We calculated the formation energy, volume per atom and density of states near the Fermi level of 14 crystals of space group Pmmm that contain aluminium using PBE as implemented in VASP, and the results are collected in the following table.

\begin{tabular}{lrrr}
\hline
crystal & formation energy (eV/atom) & volume per atom (Å³) & DOS within 0.2 eV of the Fermi level (states/eV per atom) \\
\hline
Al3GaCu2 & -0.011 & 16.506 & 0.334 \\
TiAl4CoNi2 & -0.475 & 13.118 & 0.694 \\
AlInBi2 & 0.136 & 28.538 & 0.445 \\
Al4NiCu2Ir & -0.503 & 13.187 & 0.336 \\
CaLiAlAs2 & -0.266 & 26.917 & 0.457 \\
Ta3Al5 & -0.225 & 16.390 & 0.505 \\
TiTaAl2 & -0.326 & 16.478 & 0.640 \\
Li2Al3Ga & 0.097 & 17.766 & 0.369 \\
Ti2AlCu & -0.229 & 15.277 & 1.016 \\
Al4CoNi2Rh & -0.730 & 12.388 & 0.527 \\
CaAlAgAs2 & -0.140 & 27.747 & 0.347 \\
TiTaAlCo & -0.228 & 14.857 & 1.052 \\
CaLiAlP2 & -0.275 & 23.930 & 0.513 \\
Al4NiCu2Pt & -0.512 & 13.403 & 0.239 \\
\hline
\end{tabular}

In general, a larger volume per atom goes along with a higher formation energy in this set. This trend does not hold for every pair, however. Of CaLiAlP2 and Ta3Al5, CaLiAlP2 has the larger volume per atom (23.930 Å³ against 16.390 Å³), yet its formation energy (-0.275 eV/atom) is lower than that of Ta3Al5 (-0.225 eV/atom). The volume per atom is largest for AlInBi2 (28.538 Å³) and smallest for Al4CoNi2Rh (12.388 Å³). The 3 crystals that contain calcium have a mean volume per atom of 26.198 Å³, while the remaining ones average 16.173 Å³.